# Crystals that contain selenium: volume per atom and band gap

Listed here are 13 crystals that contain selenium with their volume per atom and band gap, as calculated with PBEsol in VASP. The mean atomic mass in the table is not a result of the calculations. It follows directly from the formula.

| crystal | structure | volume per atom (Å³) | band gap (eV) | mean atomic mass (u) |
|---|---|---|---|---|
| PbSe | P4/nmm | 27.5 | 0.16 | 143.09 |
| PtSe | WC type | 18.4 | 0.00 | 137.03 |
| PtSe2 | Ibam | 20.8 | 0.00 | 117.67 |
| PtSe2 | fluorite | 19.9 | 0.00 | 117.67 |
| InSe | P2/m | 25.8 | 0.46 | 96.90 |
| CdSe | wurtzite | 28.3 | 0.53 | 95.69 |
| SnSe2 | R-3m | 27.0 | 0.22 | 92.22 |
| As2Se | I4_1/amd | 21.1 | 0.00 | 76.27 |
| TiSe | zinc blende | 23.2 | 0.00 | 63.42 |
| CaSe | P6_3/mmc | 31.1 | 2.30 | 59.52 |
| CaSe | zinc blende | 34.5 | 3.14 | 59.52 |
| MgSe | Imm2 | 26.2 | 2.48 | 51.64 |
| Li2Se | antifluorite | 17.5 | 2.82 | 30.95 |

The 3 crystals that contain platinum have a mean band gap of 0.00 eV. The others average 1.21 eV. A higher mean atomic mass mostly goes with a smaller band gap in this table. The tendency does not hold for InSe and TiSe: with 96.90 u the mean atomic mass of InSe is higher than the 63.42 u of TiSe, while the band gap of InSe, 0.46 eV, is larger than that of TiSe, 0.00 eV.